### Results for crystals of space group P4/mmm: c-axis Drude plasma energy and density

The values of c-axis Drude plasma energy and density shown here for 7 crystals of space group P4/mmm were obtained from calculations with PBEsol, run in GPAW 26.7.0.

```
crystal,c-axis Drude plasma energy (eV),density (g/cm³)
TaCuIr2,3.295,18.38
Ta2RuW,4.014,16.75
CoPt,6.615,16.24
AgRh,5.356,11.55
TiAl2W,5.456,7.69
CoNiSi2,5.105,6.72
AlIn,12.801,5.60
```

- There is a general tendency for a higher density to go with a lower c-axis Drude plasma energy.
- A departure from this pattern is seen for CoPt and CoNiSi2. Their densities are 16.24 g/cm³ and 6.72 g/cm³, so CoPt has the higher density, but the c-axis Drude plasma energies are 6.615 eV and 5.105 eV, so the c-axis Drude plasma energy of CoPt is higher.
- Among these crystals, TaCuIr2 has the highest density, 18.38 g/cm³, and AlIn has the lowest, 5.60 g/cm³.